For 9 crystals that contain oxygen, the table reports the basal-plane lattice thermal conductivity at 300 K and Poisson's ratio as calculated with PBEsol in VASP.

```
crystal    structure  basal-plane lattice thermal conductivity at 300 K (W/(m K))  Poisson's ratio
LiPbBO4          I-4                                                         6.80             0.31
AlBO3           R-3c                                                        42.94             0.23
LiSnBO4          I-4                                                         8.70             0.29
InPO4       I4_1/amd                                                         6.18             0.32
MgTiO3           R-3                                                        11.47             0.28
BaSb2O6        P-31m                                                         9.41             0.31
GaAgO2          R-3m                                                        19.49             0.36
KAlC2O6          R-3                                                         6.48             0.26
Ba2ZrTiO6       P4mm                                                         5.22             0.24
```

At 0.36, the Poisson's ratio of GaAgO2 is the highest in the table. The lowest Poisson's ratio belongs to AlBO3, with 0.23. The basal-plane lattice thermal conductivity at 300 K and the Poisson's ratio show no clear relation in this table.